Here we look at 9 films that contain oxygen. For each one, PBEsol calculations in GPAW gave the electron affinity and mean nearest-neighbour distance shown in the table.

```json
[
  {"crystal": "Bi2TeO2(101)", "crystal structure": "I4/mmm", "film": "7.6 Å", "electron affinity (eV)": 3.2, "mean nearest-neighbour distance (Å)": 2.349},
  {"crystal": "YVO4(110)", "crystal structure": "I4_1/amd", "film": "5.0 Å", "electron affinity (eV)": 4.5, "mean nearest-neighbour distance (Å)": 1.795},
  {"crystal": "MgZnO2(11-20)", "crystal structure": "R-3m", "film": "4.5 Å", "electron affinity (eV)": 4.0, "mean nearest-neighbour distance (Å)": 2.009},
  {"crystal": "MgO(001)", "crystal structure": "rock salt", "film": "8.4 Å", "electron affinity (eV)": 1.6, "mean nearest-neighbour distance (Å)": 2.101},
  {"crystal": "Mg3Zn2O5(001)", "crystal structure": "Immm", "film": "15.0 Å", "electron affinity (eV)": 3.0, "mean nearest-neighbour distance (Å)": 2.070},
  {"crystal": "Mg2CdO3(110)", "crystal structure": "I4/mmm", "film": "8.9 Å", "electron affinity (eV)": 3.2, "mean nearest-neighbour distance (Å)": 2.126},
  {"crystal": "NaLaO2(11-20)", "crystal structure": "R-3m", "film": "5.5 Å", "electron affinity (eV)": 1.5, "mean nearest-neighbour distance (Å)": 2.318},
  {"crystal": "BaSr2O3(10-10)", "crystal structure": "P-3m1", "film": "12.8 Å", "electron affinity (eV)": 2.0, "mean nearest-neighbour distance (Å)": 2.436},
  {"crystal": "ZnCdO2(11-20)", "crystal structure": "R3m", "film": "6.7 Å", "electron affinity (eV)": 4.9, "mean nearest-neighbour distance (Å)": 1.953}
]
```

- The largest mean nearest-neighbour distance in the table belongs to BaSr2O3(10-10) (2.436 Å), the smallest to YVO4(110) (1.795 Å).
- There is a clear tendency in the table. Crystals whose electron affinity is larger usually have a mean nearest-neighbour distance that is smaller.
- One pair that goes against it is Bi2TeO2(101) (electron affinity 3.2 eV, mean nearest-neighbour distance 2.349 Å) and MgO(001) (electron affinity 1.6 eV, mean nearest-neighbour distance 2.101 Å). Bi2TeO2(101) has the larger electron affinity, yet its mean nearest-neighbour distance is larger.